Below are mean nearest-neighbour distance and elastic constant C12 of 6 crystals that contain copper. All values were calculated in VASP with PBEsol.

| crystal | mean nearest-neighbour distance (Å) | C12 (GPa) |
|---|---|---|
| BaCuAs (P-6m2) | 2.764 | 39 |
| GaCuS2 (P6_3/mmc) | 2.197 | 41 |
| BeCuS2 (P-4m2) | 2.125 | 56 |
| CoCuO2 (R-3m) | 1.853 | 106 |
| ZnCu (Fd-3m) | 2.525 | 134 |
| NaLu2CuO4 (I-4m2) | 2.201 | 167 |

BaCuAs has the largest mean nearest-neighbour distance (2.764 Å), CoCuO2 the smallest mean nearest-neighbour distance (1.853 Å). These entries show no clear dependence of the elastic constant C12 on the mean nearest-neighbour distance.